### Band gap and mean nearest-neighbour distance of crystals of space group Cm

For 15 crystals of space group Cm, band gap and mean nearest-neighbour distance were calculated with LDA, using SIESTA 5.4.2.

\begin{tabular}{lrr}
\hline
crystal & band gap (eV) & mean nearest-neighbour distance (Å) \\
\hline
Sc2InBiO6 & 2.10 & 2.0954 \\
Al2Ga2InN5 & 1.98 & 1.9092 \\
Al3InSe4 & 1.02 & 2.4654 \\
WMoTe4 & 0.74 & 2.7182 \\
Sc4AlInN6 & 0.51 & 2.1340 \\
Al3GaSb3As & 0.47 & 2.5542 \\
SiSn & 0.00 & 2.4750 \\
SnC7 & 0.00 & 1.5353 \\
HfSi3Ge2C2 & 0.00 & 2.0598 \\
GaIn5N6 & 0.00 & 2.0613 \\
Ta2WMoS8 & 0.00 & 2.4051 \\
NbWTe4 & 0.00 & 2.7305 \\
Ga3InSbAs3 & 0.00 & 2.4901 \\
Pt3TeSe4S & 0.00 & 2.4903 \\
GaIn4Sb3P2 & 0.00 & 2.5730 \\
\hline
\end{tabular}

In this table the band gap and the mean nearest-neighbour distance show no clear relation. The largest mean nearest-neighbour distance belongs to NbWTe4 (2.7305 Å), the smallest to SnC7 (1.5353 Å).